Table of distance to the site's neighbours and substitution energy: chlorine-doped crystals that contain oxygen

For 10 chlorine-doped crystals that contain oxygen, the table shows distance to the site's neighbours and substitution energy. These are results of SevenNet-l3i5 calculations run in SevenNet.

```
crystal    crystal structure                                                             defect  mean distance to neighbours (Å)  substitution energy (eV)
CsO                     Immm                                         Cl-doped, cell of 32 atoms                           3.1710                    −1.039
LaHO                  P4/nmm                                         Cl-doped, cell of 24 atoms                           2.8740                     2.626
La6In2CO              P4/mmm                                         Cl-doped, cell of 40 atoms                           2.8638                     2.498
ThO2                  I4/mmm  Cl-doped, −2% biaxial strain in the (001) plane, cell of 24 atoms                           2.5590                     6.284
Na2Zn2O3            P4_32_12                                         Cl-doped, cell of 28 atoms                           2.4046                     1.226
GeO2                P4_2/mnm                                         Cl-doped, cell of 24 atoms                           2.2634                     3.721
PtRuO4                  Cmmm                                         Cl-doped, cell of 24 atoms                           2.2348                     2.497
SrCaRu2O6               Amm2                                         Cl-doped, cell of 30 atoms                           2.2203                     2.081
SiGeO4                    C2                                         Cl-doped, cell of 36 atoms                           2.1857                     3.713
IrO2                P4_2/mnm                                         Cl-doped, cell of 24 atoms                           2.1852                     2.230
```

Cl-doped ThO2 has the highest substitution energy in the table, at 6.284 eV, and Cl-doped CsO the lowest, at −1.039 eV. The distance to the site's neighbours and the substitution energy appear unrelated across this table.